### Density and mean nearest-neighbour distance across crystals of space group R3

For 14 crystals of space group R3 I calculated the density and mean nearest-neighbour distance with PBE, using VASP 6.6.1, and collected the results below. The mean atomic mass is simply taken from each formula and isn't part of the calculated results.

```
crystal     mean atomic mass (u)  density (g/cm³)  mean nearest-neighbour distance (Å)
Al3Pd4Pb                   89.23              9.0                               2.5819
Pd4Se7S                    84.21              6.9                               2.4565
NaTiAgWO6                  45.86              6.4                               1.9754
Sc2FeCoO6                  30.07              4.9                               1.9642
SnC7                       25.35              5.3                               1.6290
Ge3Sn3As8                  83.81              5.3                               2.5473
Ti2MnNiO6                  30.54              4.8                               1.9241
FeCu3Si4                   44.85              6.0                               2.4188
Co8Si7Ge                   46.29              7.0                               2.3190
NaLiTa2Se6                 86.57              6.1                               2.5283
Co3NiSn4                   88.79              9.2                               2.6148
V3NiSi4                    40.48              5.2                               2.4005
CsLiNb2O6                  42.17              4.0                               2.0205
InCuGeSnO6                 46.57              6.4                               1.9979
```

Of all the crystals here, SnC7 has the smallest mean nearest-neighbour distance, 1.6290 Å, and Co3NiSn4 the largest, 2.6148 Å. Crystals with a larger mean nearest-neighbour distance mostly have a higher mean atomic mass as well, though not in every case. Compare FeCu3Si4 and InCuGeSnO6: FeCu3Si4 has a mean nearest-neighbour distance of 2.4188 Å and InCuGeSnO6 one of 1.9979 Å, so FeCu3Si4 has the larger mean nearest-neighbour distance. Its mean atomic mass is lower, though: 44.85 u for FeCu3Si4, 46.57 u for InCuGeSnO6. Pd4Se7S and FeCu3Si4 are close in mean nearest-neighbour distance, 2.4565 Å against 2.4188 Å. In mean atomic mass they sit well apart, 84.21 u against 44.85 u.